Below are 8 crystals that contain calcium with their band gap, volume per atom and density, as calculated in SIESTA with WC. The mean atomic mass is simply derived from the formula, so it does not depend on the calculations.

```json
[
  {"crystal": "BaCa", "structure": "CsCl type", "mean atomic mass (u)": 89, "band gap (eV)": 0.0, "volume per atom (Å³)": 47.098, "density (g/cm³)": 3.13},
  {"crystal": "CaSn", "structure": "Cmcm", "mean atomic mass (u)": 79, "band gap (eV)": 0.0, "volume per atom (Å³)": 29.561, "density (g/cm³)": 4.46},
  {"crystal": "Ca3Ag3SbAsP", "structure": "P-6", "mean atomic mass (u)": 75, "band gap (eV)": 0.0, "volume per atom (Å³)": 21.531, "density (g/cm³)": 5.75},
  {"crystal": "CaPd", "structure": "CsCl type", "mean atomic mass (u)": 73, "band gap (eV)": 0.0, "volume per atom (Å³)": 20.929, "density (g/cm³)": 5.81},
  {"crystal": "Ca3SbN", "structure": "Pm-3m", "mean atomic mass (u)": 51, "band gap (eV)": 0.4, "volume per atom (Å³)": 22.261, "density (g/cm³)": 3.82},
  {"crystal": "CaCl2", "structure": "Pnma", "mean atomic mass (u)": 37, "band gap (eV)": 5.0, "volume per atom (Å³)": 21.960, "density (g/cm³)": 2.80},
  {"crystal": "Ca4ClF7", "structure": "Pm", "mean atomic mass (u)": 27, "band gap (eV)": 6.1, "volume per atom (Å³)": 14.960, "density (g/cm³)": 3.04},
  {"crystal": "CaCN2", "structure": "R-3m", "mean atomic mass (u)": 20, "band gap (eV)": 3.6, "volume per atom (Å³)": 14.384, "density (g/cm³)": 2.31}
]
```

Of all crystals in the table, BaCa has the largest volume per atom (47.098 Å³) and CaCN2 the smallest volume per atom (14.384 Å³). On the whole, the volume per atom and the mean atomic mass go up together: a larger volume per atom tends to come with a higher mean atomic mass. Ca3SbN and Ca3Ag3SbAsP go the other way. Although the volume per atom of Ca3SbN (22.261 Å³) is larger than that of Ca3Ag3SbAsP (21.531 Å³), the mean atomic mass of Ca3SbN (51 u) is lower than that of Ca3Ag3SbAsP (75 u). Ca3Ag3SbAsP and CaCl2 have nearly the same volume per atom (21.531 Å³ and 21.960 Å³), but clearly different mean atomic masses (75 u and 37 u).

Measured band gaps are usually larger than those from WC.